**Crystals that contain iron: maximum atomic spin moment and band gap**

mBJ calculations in VASP supplied the maximum atomic spin moment and band gap of the 8 crystals that contain iron in the following table. The structures used here come from an earlier relaxation carried out with PBE.

```
crystal	structure	max. spin moment of an atom (μB)	band gap (eV)
LiFeF4	I4_1/amd	4.29	3.08
LiFeP2O7	P2_1	4.26	2.73
Fe3PO7	R3m	4.18	2.15
Fe2SnPbO6	R3	4.05	1.66
AlFe2BiO6	R3	4.04	1.82
LaFe2BiO6	R3	4.00	2.28
TiFeO3	R3c	3.66	1.20
FeCu2GeS4	I-42m	3.34	0.70
```

On the whole, the maximum atomic spin moment is larger where the band gap is larger. An exception is LaFe2BiO6: its band gap is larger than that of Fe2SnPbO6 (2.28 eV against 1.66 eV), yet its maximum atomic spin moment is smaller (4.00 μB against 4.05 μB). The maximum atomic spin moment ranges from 3.34 μB for FeCu2GeS4 to 4.29 μB for LiFeF4.